**Results for point defects in crystals that contain zinc: defect formation energy, outward shift of the neighbours and maximum shift of a host atom**

For 9 point defects in crystals that contain zinc, the defect formation energy, outward shift of the neighbours and maximum shift of a host atom given here were obtained from calculations with MACE-MPA-0, performed in MACE 0.3.16.

| crystal | crystal structure | defect | defect formation energy (eV) | mean outward shift of neighbours (Å) | max. shift of a host atom (Å) |
|---|---|---|---|---|---|
| MgZnO2 | P3m1 | O vacancy (next to 1 Mg and 3 Zn), cell of 35 atoms | 4.69 | -0.07 | 0.69 |
| Zn5CdO6 | R3 | O vacancy (site 3 of 4), cell of 23 atoms | 4.42 | -0.18 | 0.30 |
| ZnS | P6_3mc | S vacancy (site 2 of 2), cell of 31 atoms | 3.80 | -0.22 | 0.67 |
| Zn3Ga2Se6 | R3 | Ga vacancy (site 2 of 2), cell of 43 atoms | 3.59 | -0.12 | 0.16 |
| MgZn3O4 | Amm2 | Zn-on-Mg antisite, cell of 32 atoms | 2.40 | 0.02 | 0.02 |
| ZnTe | I-4m2 | Te vacancy, −1.2% biaxial strain in the (001) plane, cell of 31 atoms | 1.96 | -0.01 | 0.93 |
| ZrZnNi4 | F-43m | Ni vacancy, cell of 23 atoms | 1.54 | -0.06 | 0.07 |
| CaMgZn4As4 | P2/m | As-on-Zn antisite (4-fold site), cell of 30 atoms | 1.52 | 0.08 | 0.21 |
| ZnO | zinc blende | Zn vacancy, cell of 31 atoms | 1.38 | 0.17 | 0.17 |

In general, the defect formation energy tends to be lower where the outward shift of the neighbours is larger. The O vacancy in MgZnO2 and the S vacancy in ZnS do not follow the tendency. The outward shift of the neighbours is -0.07 Å for the O vacancy in MgZnO2 and -0.22 Å for the S vacancy in ZnS, so larger for the O vacancy in MgZnO2, while the defect formation energy of the O vacancy in MgZnO2 (4.69 eV) is higher than that of the S vacancy in ZnS (3.80 eV).

A further exception is found for the Zn-on-Mg antisite in MgZn3O4 and the Ni vacancy in ZrZnNi4: the Zn-on-Mg antisite in MgZn3O4 has the larger outward shift of the neighbours of the two (0.02 Å against -0.06 Å), yet its defect formation energy of 2.40 eV is higher than that of the Ni vacancy in ZrZnNi4 (1.54 eV). The largest outward shift of the neighbours in the table belongs to the Zn vacancy in ZnO, with 0.17 Å. The smallest outward shift of the neighbours is that of the S vacancy in ZnS, with -0.22 Å. The defect energies apply to neutral defects and are referenced to atoms exchanged with the pure elements.